Crystals of space group I4/mmm that contain tellurium and their density, formation energy and mean nearest-neighbour distance

Each row is one of 14 crystals of space group I4/mmm that contain tellurium. The columns give the density, formation energy and mean nearest-neighbour distance. These were calculated in VASP with PBEsol.

```
crystal      density (g/cm³)  formation energy (eV/atom)  mean nearest-neighbour distance (Å)
Na2SrTa2Te7            5.627                       -0.37                               2.8653
TeSe                   6.533                        0.04                               2.9432
Ba2HfTe4               6.185                       -1.27                               2.9527
Ca5Te4O                4.258                       -1.73                               2.7833
Cd3Te2Se               7.245                       -0.31                               2.8688
SnPb2TeSe2             7.744                       -0.44                               3.0325
Ag2Sb2TeSe3            7.206                       -0.11                               2.8341
Ba2SnTe4               5.495                       -0.89                               3.0028
Sn3Te2Se               6.465                       -0.32                               3.0282
Sn5Te3S2               6.112                       -0.31                               2.9059
Sc2TeO2                5.228                       -2.84                               2.3187
CdPb3Te4               8.103                       -0.33                               3.1124
Sb2TeS2                5.881                       -0.06                               2.8305
Sn2Pb2Te3Se            7.401                       -0.34                               3.0952
```

Crystals with a higher density mostly have a larger mean nearest-neighbour distance. Compare Ag2Sb2TeSe3 and Ba2SnTe4. Ag2Sb2TeSe3 has a higher density, 7.206 g/cm³ against 5.495 g/cm³. Yet its mean nearest-neighbour distance is smaller, 2.8341 Å against 3.0028 Å.

The largest value of the density is 8.103 g/cm³, for CdPb3Te4. The smallest is 4.258 g/cm³, for Ca5Te4O. Split the table into the 3 crystals that contain lead and the rest. The mean density is 7.749 g/cm³ for the first group and 6.021 g/cm³ for the second.